Here are mean nearest-neighbour distance and Poisson's ratio for 17 crystals of space group Pm. None of these are measured. They were calculated with MACE-MPA-0 in MACE.

```json
[
  {"crystal": "Mg2In2HgSn", "mean nearest-neighbour distance (Å)": 3.10, "Poisson's ratio": 0.421},
  {"crystal": "CoPtSi", "mean nearest-neighbour distance (Å)": 2.31, "Poisson's ratio": 0.362},
  {"crystal": "IrRu2MoO8", "mean nearest-neighbour distance (Å)": 1.99, "Poisson's ratio": 0.356},
  {"crystal": "SiGe3Sn2N8", "mean nearest-neighbour distance (Å)": 1.85, "Poisson's ratio": 0.346},
  {"crystal": "TiNiPt2Si4", "mean nearest-neighbour distance (Å)": 2.43, "Poisson's ratio": 0.337},
  {"crystal": "HfSi5N8", "mean nearest-neighbour distance (Å)": 1.76, "Poisson's ratio": 0.337},
  {"crystal": "Ni2PtRuSi2Ge2", "mean nearest-neighbour distance (Å)": 2.40, "Poisson's ratio": 0.329},
  {"crystal": "Co4W4B2AsP", "mean nearest-neighbour distance (Å)": 2.24, "Poisson's ratio": 0.328},
  {"crystal": "In4SbAs2P", "mean nearest-neighbour distance (Å)": 2.66, "Poisson's ratio": 0.328},
  {"crystal": "HfNb2NiSi4", "mean nearest-neighbour distance (Å)": 2.44, "Poisson's ratio": 0.326},
  {"crystal": "Pd3PtSi4", "mean nearest-neighbour distance (Å)": 2.45, "Poisson's ratio": 0.322},
  {"crystal": "YGaH2O4", "mean nearest-neighbour distance (Å)": 1.44, "Poisson's ratio": 0.311},
  {"crystal": "Ca4SeS3O12", "mean nearest-neighbour distance (Å)": 1.75, "Poisson's ratio": 0.309},
  {"crystal": "LuYAl2O6", "mean nearest-neighbour distance (Å)": 1.94, "Poisson's ratio": 0.303},
  {"crystal": "AlGa2As2P", "mean nearest-neighbour distance (Å)": 2.42, "Poisson's ratio": 0.287},
  {"crystal": "Zr3HfSi2C2", "mean nearest-neighbour distance (Å)": 2.32, "Poisson's ratio": 0.268},
  {"crystal": "TiFe3B4", "mean nearest-neighbour distance (Å)": 1.97, "Poisson's ratio": 0.239}
]
```

There is no clear link between mean nearest-neighbour distance and Poisson's ratio in these data. CoPtSi and Zr3HfSi2C2 have nearly the same mean nearest-neighbour distance: 2.31 Å and 2.32 Å. Their Poisson's ratio differs clearly: 0.362 against 0.268.

These calculations do not show whether all of these crystals can be made. Some exist only on paper.